**Results for crystals that contain selenium: volume per atom and band gap**

This table contains calculated values of volume per atom and band gap for 11 crystals that contain selenium. The calculations used r2SCAN and were carried out in the unnamed plane-wave code.

| crystal | structure | volume per atom (Å³) | band gap (eV) |
|---|---|---|---|
| TaVSe5 | Cmmm | 36.89 | 0.00 |
| Mg2Pb2Te3Se | Pmmm | 29.69 | 0.00 |
| GeSe | rock salt | 22.18 | 0.00 |
| NaSc2AgTe2Se2 | P4/mmm | 24.01 | 0.00 |
| ZnCd3Se4 | R-3m | 21.91 | 0.00 |
| Bi4TeSeO4 | Cmmm | 19.54 | 0.46 |
| Pb2TeSe | C2/m | 32.07 | 0.86 |
| ZnCd2TeSe2 | Cm | 28.70 | 1.09 |
| BaSe3 | P4/mbm | 27.33 | 1.12 |
| CdPbSeS | Pmm2 | 32.06 | 1.15 |
| MnSe | rock salt | 19.93 | 1.51 |

No clear relation between band gap and volume per atom is seen in this table.